The table below gives the density of states near the Fermi level, change in volume per atom, maximum atomic spin moment and distance to the site's neighbours for 14 point defects in crystals that contain cobalt, all of them calculated with PBEsol in VASP 6.6.1.

| crystal | crystal structure | defect | DOS within 0.4 eV of the Fermi level (states/eV per atom) | change in volume (%) | max. spin moment of an atom (μB) | mean distance to neighbours (Å) |
|---|---|---|---|---|---|---|
| Co2Pt | CdI2 type | 25% Cu | 0.99 | −3.0 | 1.7 | 2.5989 |
| Co3Mo | P6_3/mmc | Mn-doped, cell of 24 atoms | 1.08 | −1.3 | 1.9 | 2.4779 |
| Al3CoCuIr | P4mm | Si-doped, cell of 24 atoms | 0.32 | −0.6 | 0.3 | 2.5104 |
| FeCo | R-3m | Cu-doped, cell of 32 atoms | 1.22 | −0.1 | 2.4 | 2.4775 |
| Al2Co | CdI2 type | 12.5% Ga | 0.64 | 0.0 | 0.5 | 2.4487 |
| Fe6CoPt | P4/mmm | 16.7% Mn | 1.01 | 0.2 | 2.6 | 2.5352 |
| Sr2Co2O5 | P4/mmm | 5% N | 0.58 | 0.4 | 2.2 | 1.7737 |
| CoNiSi | half-Heusler | Ge-doped, cell of 24 atoms | 1.28 | 0.8 | 1.1 | 2.3343 |
| AlCo | R-3m | Ga-doped, cell of 32 atoms | 0.88 | 1.2 | 0.6 | 2.6264 |
| NbAl2Co | P4/mmm | 25% Hf | 0.77 | 1.5 | 0.3 | 2.7411 |
| Fe3Co2Ni | P4/mmm | 8.33% Pt | 0.94 | 1.6 | 2.8 | 2.6598 |
| Co | hcp | 2.78% Pt | 0.97 | 1.6 | 1.6 | 2.5047 |
| Fe3Co4 | I4mm | 12.5% Pd | 1.00 | 3.5 | 2.7 | 2.5181 |
| CoSi | CsCl type | 12.5% Pt | 0.76 | 5.0 | 0.4 | 2.5098 |

At 5.0 %, the change in volume per atom of CoSi with 12.5% Pt is the largest in the table. The smallest change in volume per atom, −3.0 %, belongs to Co2Pt with 25% Cu. The changes in volume per atom and distances to the site's neighbours in the table do not vary together in any evident manner.